Minimum optical phonon frequency, maximum zone-centre phonon frequency without LO shift and volume per atom for a set of crystals of space group Pmm2

This table holds calculated minimum optical phonon frequency, maximum zone-centre phonon frequency without LO shift and volume per atom for 16 crystals of space group Pmm2. The method is GFN1-xTB, the program tblite. The mean atomic mass follows directly from each formula.

| crystal | min. optical phonon at Γ (cm⁻¹) | max. phonon at Γ, no LO shift (cm⁻¹) | mean atomic mass (u) | volume per atom (Å³) |
|---|---|---|---|---|
| B4SbAsP2 | 115.18 | 743.00 | 37.7 | 13.29 |
| In6AsP5 | 34.91 | 348.08 | 76.6 | 26.83 |
| Al7GaAs4P4 | 68.56 | 395.80 | 42.6 | 21.62 |
| Si4Ge3Sn | 41.23 | 354.28 | 56.1 | 23.97 |
| Al4AsP3 | 80.24 | 397.43 | 34.5 | 21.43 |
| In3AsP2 | 33.61 | 344.83 | 80.2 | 27.03 |
| Al3GaSbAs3 | −38.52 | 373.90 | 62.1 | 23.15 |
| Al2In2P3N | 55.61 | 449.78 | 48.8 | 21.13 |
| In3BAs2P2 | −250.20 | 640.75 | 70.9 | 22.74 |
| Si5Ge2SnC4 | 69.85 | 703.08 | 37.7 | 14.74 |
| Ga3AlAs4 | 56.68 | 328.12 | 67.0 | 23.40 |
| Ge5Sn7 | 15.92 | 230.72 | 99.5 | 29.22 |
| Ga4As3P | 60.57 | 304.26 | 66.8 | 23.63 |
| Ga4SbAs3 | 37.93 | 224.98 | 78.2 | 25.28 |
| Ga5SbAs6 | 35.98 | 241.33 | 76.7 | 24.86 |
| AlGa3SbP3 | 40.31 | 368.69 | 56.4 | 23.40 |

Minimum optical phonon frequency and mean atomic mass tend to move in opposite directions, a higher minimum optical phonon frequency mostly paired with a lower mean atomic mass. Ga4SbAs3 and Al3GaSbAs3 run against this: Ga4SbAs3 has the higher minimum optical phonon frequency (37.93 cm⁻¹ against −38.52 cm⁻¹), yet its mean atomic mass is higher (78.2 u against 62.1 u). In3AsP2 is a further exception: its minimum optical phonon frequency is higher than that of In3BAs2P2 (33.61 cm⁻¹ against −250.20 cm⁻¹), yet its mean atomic mass is higher (80.2 u against 70.9 u). For the 4 crystals that contain indium, the mean minimum optical phonon frequency is −31.52 cm⁻¹. For the rest it is 48.66 cm⁻¹. Where the table shows a negative frequency, read it as an imaginary frequency: the structure is not stable in this form.